## Calculated formation energy, mean nearest-neighbour distance and density of crystals that contain zinc

This table contains formation energy, mean nearest-neighbour distance and density of 15 crystals that contain zinc, computed at the MACE-MPA-0 level with MACE 0.3.16. The mean atomic mass is not a calculated result. It follows directly from the chemical formula.

```
crystal     structure  formation energy (eV/atom)  mean atomic mass (u)  mean nearest-neighbour distance (Å)  density (g/cm³)
Zn5TeSe2S2       Imm2                     −0.6825                  67.7                                 2.45            4.808
ZnSiSb2           R3m                      0.0807                  84.2                                 2.61            4.873
Ti2ZnCuO6          R3                     −2.3018                  32.1                                 1.91            5.029
CaZnGe2O6      P4/mmm                     −1.7646                  34.7                                 2.02            5.446
Zn3CuO4            Cm                     −1.2854                  40.5                                 1.99            5.456
ZnTe           P6_422                     −0.3444                  96.5                                 2.71            6.029
Zn2Ga3InO8       R-3m                     −1.8473                  41.6                                 2.03            6.056
Zn2PbS3         P-3m1                     −0.4578                  72.4                                 2.63            6.107
Ti4ZnPbC2       P-6m2                     −0.5908                  61.0                                 2.33            6.853
HfZnCu2O4       P-3m1                     −1.6152                  54.4                                 1.89            6.883
LaZnNi          P-62m                     −0.3915                  87.7                                 2.77            7.273
ScZn2Ru       Heusler                     −0.2588                  69.2                                 2.71            7.482
ZnNi3N          Pm-3m                     −0.1699                  51.1                                 2.04            7.934
ZnNiCu2        P4/mmm                     −0.1072                  62.8                                 2.54            8.633
ZnPt6Sn        P4/mmm                     −0.3685                 169.3                                 2.79           17.661
```

The mean nearest-neighbour distance is largest for ZnPt6Sn and smallest for HfZnCu2O4, with values of 2.79 Å and 1.89 Å respectively. In general, the mean nearest-neighbour distance is larger where the mean atomic mass is higher. One exception is given by HfZnCu2O4 and CaZnGe2O6, with values of mean atomic mass of 54.4 u and 34.7 u and values of mean nearest-neighbour distance of 1.89 Å and 2.02 Å. Here the crystal with the higher mean atomic mass, HfZnCu2O4, has the smaller mean nearest-neighbour distance.

Calculations of this kind do not establish that every one of these crystals can be made. Some of them exist only on paper.